### Computed values for crystals that contain barium: density and extinction coefficient at 193 nm

This table gives 7 crystals that contain barium and their density and extinction coefficient at 193 nm. All values come from r2SCAN calculations run in VASP.

| crystal | structure | density (g/cm³) | extinction coefficient at 193 nm |
|---|---|---|---|
| Ba2BiSbO6 | R-3 | 7.404 | 0.83 |
| Ba3CdO4 | Amm2 | 6.077 | 0.81 |
| Ba2ZrHfO6 | P4/mmm | 7.254 | 0.81 |
| Ba2HfTiO6 | Fm-3m | 7.311 | 0.75 |
| BaMoO3 | cubic perovskite | 7.085 | 0.60 |
| Ba2CuO3 | Immm | 6.278 | 0.59 |
| BaSrAs2O6 | Cm | 5.210 | 0.41 |

Among these crystals, the extinction coefficient at 193 nm is highest for Ba2BiSbO6 and lowest for BaSrAs2O6. The values are 0.83 and 0.41. Most crystals with a higher density also show a higher extinction coefficient at 193 nm. The tendency does not hold for BaMoO3 and Ba3CdO4. The density of BaMoO3 is higher: 7.085 g/cm³ against 6.077 g/cm³. But its extinction coefficient at 193 nm is lower: 0.60 against 0.81.